The table lists the mean nearest-neighbour distance and work function of 16 films with (100) faces that contain silicon, calculated with LDA in the unnamed code.

| crystal | crystal structure | film | mean nearest-neighbour distance (Å) | work function (eV) |
|---|---|---|---|---|
| Ni4PtSi2Ge(100) | – | 9 Å, Pt at the surface | 2.28 | 5.30 |
| Si2Ge3C(100) | Imm2 | 5.5 Å | 2.04 | 5.11 |
| Ni4PdSi2Ge(100) | – | 9 Å, Pd at the surface | 2.28 | 5.10 |
| NiPtSiGe(100) | P2_1 | 10.8 Å | 2.32 | 5.02 |
| Ni3SiGe2(100) | – | 8 Å, Si at the surface | 2.28 | 4.98 |
| TiCoNiSi6(100) | I4mm | 7.2 Å | 2.31 | 4.93 |
| Ni2SiGe(100) | P2_1 | 4.5 Å | 2.30 | 4.85 |
| YIr2Si2(100) | I4/mmm | 6.0 Å | 2.47 | 4.70 |
| Ti2Ta3WSi6(100) | – | 10 Å, W at the surface | 2.51 | 4.55 |
| Ni4Si2GeSn(100) | – | 9 Å, Sn at the surface | 2.31 | 4.54 |
| WMoSi4(100) | Cmmm | 6.7 Å | 2.53 | 4.50 |
| ThPd2Si2(100) | I4/mmm | 4.2 Å | 2.51 | 4.48 |
| Ti2Ta3NbSi6(100) | – | 10 Å, Nb at the surface | 2.54 | 4.33 |
| TiTaSi2(100) | – | 10 Å, Ti at the surface | 2.54 | 4.31 |
| Si2Pb3C(100) | I-4m2 | 6.2 Å | 2.40 | 4.24 |
| ZrTi2Ta3Si6(100) | – | 10 Å, Zr at the surface | 2.55 | 4.11 |

Where the mean nearest-neighbour distance was larger, the work function was usually smaller. Against this, WMoSi4(100) had a larger mean nearest-neighbour distance than Si2Pb3C(100) (2.53 Å and 2.40 Å), while its work function was larger (4.50 eV and 4.24 eV). A further departure was recorded for NiPtSiGe(100) relative to Ni2SiGe(100). Its mean nearest-neighbour distance was larger (2.32 Å against 2.30 Å), and its work function was nevertheless larger (5.02 eV against 4.85 eV).